**Calculated values of lattice parameter b and formation energy for crystals of space group Pmc2_1 that contain germanium**

This table collects calculated values of lattice parameter b and formation energy for 6 crystals of space group Pmc2_1 that contain germanium. The calculations used LDA as implemented in SIESTA.

| crystal | b (Å) | formation energy (eV/atom) |
|---|---|---|
| VWGe4 | 8.485 | -0.10 |
| TaVGe4 | 8.639 | -0.18 |
| VMoGe4 | 8.495 | -0.20 |
| NiPtGe2 | 5.942 | -0.38 |
| NiPtSiGe | 5.875 | -0.48 |
| PdPtSiGe | 6.060 | -0.57 |

Of all crystals in the table, VWGe4 has the highest formation energy, at -0.10 eV/atom. The lowest formation energy belongs to PdPtSiGe, at -0.57 eV/atom. On the whole, the crystals with the larger lattice parameter b are also those with the higher formation energy. TaVGe4 and VWGe4 form an exception. The lattice parameter b of TaVGe4 (8.639 Å) is larger than that of VWGe4 (8.485 Å). Even so, the formation energy of TaVGe4 (-0.18 eV/atom) is lower than that of VWGe4 (-0.10 eV/atom). For the 3 crystals that contain vanadium, the mean formation energy is -0.16 eV/atom. It is -0.48 eV/atom for all other crystals.